Table of maximum zone-centre phonon frequency without LO shift and transverse speed of sound for crystals that contain germanium

SevenNet-0 calculations in SevenNet 0.13.0 gave the maximum zone-centre phonon frequency without LO shift and transverse speed of sound listed here for 17 crystals that contain germanium.

| crystal | max. phonon at Γ, no LO shift (cm⁻¹) | transverse speed of sound (km/s) |
|---|---|---|
| TiGeO3 (cubic perovskite) | 530.8 | 4.309 |
| Y2SiGeO7 (Cm) | 984.1 | 3.426 |
| ZnGeN2 (R3m) | 740.9 | 3.386 |
| MgHfCdGeO6 (R3) | 718.9 | 3.349 |
| ZrHfGe2O8 (C2/m) | 721.4 | 3.268 |
| In2SiGeO7 (Cm) | 1032.8 | 3.051 |
| Si7Ge4C (Cm) | 595.5 | 2.989 |
| SiGe (Imm2) | 387.3 | 2.927 |
| CeGeO4 (I4_1/a) | 686.0 | 2.903 |
| Ti3Co3SiGe2 (P-6) | 353.8 | 2.701 |
| Co3IrSi3Ge (R3) | 366.1 | 2.580 |
| Ge4Te3Se (Pm-3m) | 83.3 | 2.467 |
| HfCo2Si4Ge (Pm) | 435.2 | 2.302 |
| La2SiGe (Amm2) | 204.7 | 1.884 |
| Ba2GeTe3 (P-3m1) | 142.6 | 1.782 |
| K2BaGeO4 (I-4) | 680.6 | 1.763 |
| Pd3IrSi3Ge (Pm) | 329.1 | 1.624 |

Of all entries, In2SiGeO7 has the highest maximum zone-centre phonon frequency without LO shift (1032.8 cm⁻¹) and Ge4Te3Se the lowest maximum zone-centre phonon frequency without LO shift (83.3 cm⁻¹). On the whole, the transverse speed of sound is higher where the maximum zone-centre phonon frequency without LO shift is higher.

Not all crystals follow this. K2BaGeO4 has a higher maximum zone-centre phonon frequency without LO shift than Ti3Co3SiGe2 (680.6 cm⁻¹ against 353.8 cm⁻¹) but a lower transverse speed of sound (1.763 km/s against 2.701 km/s). The 7 crystals that contain oxygen have a mean maximum zone-centre phonon frequency without LO shift of 764.9 cm⁻¹, the others one of 363.9 cm⁻¹. Similar maximum zone-centre phonon frequency without LO shift does not mean similar transverse speed of sound: CeGeO4 and K2BaGeO4 have 686.0 cm⁻¹ and 680.6 cm⁻¹, but 2.903 km/s and 1.763 km/s. These calculations say nothing about whether each crystal can be made, and some of them have only been proposed on paper.